Here we look at 9 films with (11-20) faces. For each of them the table gives the surface energy, ionisation energy, mean nearest-neighbour distance and band gap, calculated with PW91 in SIESTA.

```
crystal	crystal structure	film	surface energy (J/m²)	ionisation energy (eV)	mean nearest-neighbour distance (Å)	band gap (eV)
MgZnO2(11-20)	R-3m	9.0 Å	1.98	4.54	2.06	1.1
Al2PN(11-20)	R3m	5.2 Å	0.86	5.12	1.99	0.8
SiPbC2(11-20)	P3m1	5.1 Å	0.84	4.48	1.87	0.3
Cd2SeS(11-20)	R-3m	8.0 Å	0.53	5.10	2.60	0.3
MgSe(11-20)	wurtzite	6.3 Å	0.48	6.04	2.56	2.8
SiGe2Pb3(11-20)	P3m1	4.5 Å	0.45	4.33	2.76	0.4
MgTe(11-20)	wurtzite	20.5 Å	0.32	5.85	2.81	2.5
CdHgTeSe(11-20)	R3m	6.8 Å	0.26	5.18	2.71	1.3
ZnCdTe2(11-20)	R3m	6.8 Å	0.26	5.31	2.72	1.7
```

There is a tendency in the table for the mean nearest-neighbour distance to be smaller where the surface energy is higher. MgZnO2(11-20) and SiPbC2(11-20) are one example that goes against this tendency. MgZnO2(11-20) has the higher surface energy (1.98 J/m² against 0.84 J/m²), but its mean nearest-neighbour distance is larger: 2.06 Å against 1.87 Å. The same kind of exception appears for SiGe2Pb3(11-20) and CdHgTeSe(11-20). Although the surface energy of SiGe2Pb3(11-20) (0.45 J/m²) is higher than that of CdHgTeSe(11-20) (0.26 J/m²), the mean nearest-neighbour distance of SiGe2Pb3(11-20) (2.76 Å) is larger than that of CdHgTeSe(11-20) (2.71 Å). Among the crystals, 3 contain tellurium. Their mean surface energy is 0.28 J/m², against 0.86 J/m² for the other crystals.